For 14 point defects in crystals that contain carbon, we calculated the distance to the site's neighbours and substitution energy with r2SCAN in the unnamed code, and the results are collected below.

```
crystal    crystal structure                      defect  mean distance to neighbours (Å)  substitution energy (eV)
Mo3P2C                   R32   S-doped, cell of 24 atoms                            2.447                    -1.530
Hf8CN4                  R-3m   O-doped, cell of 26 atoms                            2.283                    -0.915
Zr2TaSiC4               P3m1  Ga-doped, cell of 32 atoms                            2.176                    -0.018
HfMoSi2C4               P3m1   W-doped, cell of 32 atoms                            2.025                     0.015
Ti3AlC2             P6_3/mmc  Hf-doped, cell of 48 atoms                            2.172                     0.265
SnC                   P6_3mc   B-doped, cell of 48 atoms                            2.208                     0.401
Si4GeC2                  R3m  Al-doped, cell of 42 atoms                            2.319                     0.784
WMoSi2C4                P3m1  Ga-doped, cell of 32 atoms                            2.016                     1.564
Ni3C                    R-3c  Au-doped, cell of 32 atoms                            2.127                     1.636
VGaC2                   P3m1  Hg-doped, cell of 32 atoms                            2.565                     2.706
Y2CO                    R-3m   N-doped, cell of 28 atoms                            2.474                     3.806
SiC                   P6_3mc  Sb-doped, cell of 32 atoms                            2.061                     5.188
MgCN2                   R-3m  Se-doped, cell of 64 atoms                            1.721                     5.456
TaVC2                   R-3m  Pb-doped, cell of 28 atoms                            2.331                     8.510
```

Hg-doped VGaC2 has the largest distance to the site's neighbours in the table, at 2.565 Å, while Se-doped MgCN2 has the smallest distance to the site's neighbours, at 1.721 Å. Set against each other, the distance to the site's neighbours and the substitution energy of these crystals show no clear connection. The distance to the site's neighbours of S-doped Mo3P2C and of N-doped Y2CO is nearly identical, at 2.447 Å and 2.474 Å, yet the substitution energy is -1.530 eV for S-doped Mo3P2C and 3.806 eV for N-doped Y2CO.